**Maximum shift of a host atom, outward shift of the neighbours and defect formation energy across silicon vacancies in crystals that contain tin**

Below are the maximum shift of a host atom, outward shift of the neighbours and defect formation energy of 6 silicon vacancies in crystals that contain tin. None of these numbers are measured. They come from PBE calculations done in Quantum ESPRESSO.

| crystal | crystal structure | defect | max. shift of a host atom (Å) | mean outward shift of neighbours (Å) | defect formation energy (eV) |
|---|---|---|---|---|---|
| Si14GeSn | Amm2 | Si vacancy (site 7 of 7), cell of 31 atoms | 0.832 | 0.3 | 2.964 |
| Si3GeSn2N8 | Pm | Si vacancy (site 2 of 3), cell of 27 atoms | 0.284 | 0.1 | 10.691 |
| Si4GeSnN8 | Pm | Si vacancy (site 1 of 4), cell of 27 atoms | 0.318 | 0.0 | 10.700 |
| Si7Ge2Sn | R3m | Si vacancy (site 7 of 7), cell of 29 atoms | 0.468 | -0.3 | 2.451 |
| SiSn | R3m | Si vacancy (next to 1 Si and 3 Sn), cell of 31 atoms | 0.332 | -0.3 | 1.416 |
| SiSn7 | P-43m | Si vacancy, cell of 31 atoms | 0.515 | -0.5 | 1.171 |

The Si vacancy in Si14GeSn has the largest outward shift of the neighbours, at 0.3 Å, while the Si vacancy in SiSn7 has the smallest, at -0.5 Å. The outward shift of the neighbours and the defect formation energy broadly move together here. A larger outward shift of the neighbours usually means a higher defect formation energy, though not in every case. The Si vacancy in Si14GeSn goes against this. Its outward shift of the neighbours is larger than that of the Si vacancy in Si4GeSnN8 (0.3 Å against 0.0 Å), yet its defect formation energy is lower (2.964 eV against 10.700 eV).